### Crystals that contain nitrogen: elastic constant C33, band gap and bulk modulus

Here is a table of 10 crystals that contain nitrogen with their elastic constant C33, band gap and bulk modulus, all calculated with PBE in VASP 6.6.1. It is worth remembering that a calculation of this type cannot say whether a crystal can be made. Some of the ones listed here exist only on paper.

<table>
<tr><th>crystal</th><th>structure</th><th>C33 (GPa)</th><th>band gap (eV)</th><th>bulk modulus (GPa)</th></tr>
<tr><td>Al2GaInN4</td><td>P-42m</td><td>234</td><td>1.77</td><td>167</td></tr>
<tr><td>TiHgN2</td><td>P3m1</td><td>238</td><td>1.11</td><td>125</td></tr>
<tr><td>YInN2</td><td>I4_1/amd</td><td>281</td><td>1.11</td><td>154</td></tr>
<tr><td>YSc2InN4</td><td>P4/mmm</td><td>316</td><td>0.34</td><td>175</td></tr>
<tr><td>GaIn2N3</td><td>P-3m1</td><td>358</td><td>0.18</td><td>171</td></tr>
<tr><td>HgSiAsN</td><td>P3m1</td><td>186</td><td>0.00</td><td>75</td></tr>
<tr><td>WN</td><td>wurtzite</td><td>650</td><td>0.00</td><td>301</td></tr>
<tr><td>Y2PN</td><td>P4/mmm</td><td>230</td><td>0.00</td><td>105</td></tr>
<tr><td>HfTiN2</td><td>P-6m2</td><td>579</td><td>0.00</td><td>261</td></tr>
<tr><td>YSc2N3</td><td>P-3m1</td><td>382</td><td>0.00</td><td>182</td></tr>
</table>

In most cases, a crystal whose bulk modulus is higher also has an elastic constant C33 that is higher. Al2GaInN4 goes against this. Its bulk modulus is higher than that of TiHgN2 (167 GPa against 125 GPa), yet its elastic constant C33 is lower (234 GPa against 238 GPa).